**Crystals of three elements and their calculated density and volume per atom**

For 14 crystals of three elements, the table gives the density and volume per atom. These are calculated values, obtained with optB88-vdW in CP2K. The mean atomic mass is fixed by the composition, so it is given here without any calculation.

```
crystal           mean atomic mass (u)  density (g/cm³)  volume per atom (Å³)
Sc2TeSe (R-3m)                      74             5.34                23.069
YOs2Si2 (I4/mmm)                   105            10.36                16.840
ZrTi3N4 (R-3m)                      36             5.88                10.269
GeSnTe (P2_1/m)                    106             5.27                33.485
ZnSnAs2 (I-42d)                     83             5.18                26.779
Al8AsP7 (R3)                        32             2.70                19.543
SiGe2Pb (P3m1)                      95             5.76                27.444
ZnSiN2 (P3m1)                       30             4.67                10.803
WMoO6 (Imma)                        47             5.50                14.194
Cs3BrCl2 (P-3m1)                    92             4.09                37.170
MoSnTe4 (P2/m)                     121             6.55                30.648
Cd6SeS5 (P3m1)                      76             4.73                26.731
NbMoSe4 (Cm)                        84             6.33                22.053
Si3Sn2C5 (R3m)                      38             4.55                13.930
```

The volume per atom is largest for Cs3BrCl2, at 37.170 Å³, and smallest for ZrTi3N4, at 10.269 Å³. As a rule of thumb, a larger volume per atom goes with a higher mean atomic mass in this table, with some exceptions. ZnSnAs2 and YOs2Si2 go against the tendency. Although the volume per atom of ZnSnAs2 is larger (26.779 Å³ versus 16.840 Å³), its mean atomic mass is lower than that of YOs2Si2 (83 u versus 105 u). Splitting the table in two, we find a mean volume per atom of 29.067 Å³ for the 3 crystals that contain tellurium and of 20.523 Å³ for the rest.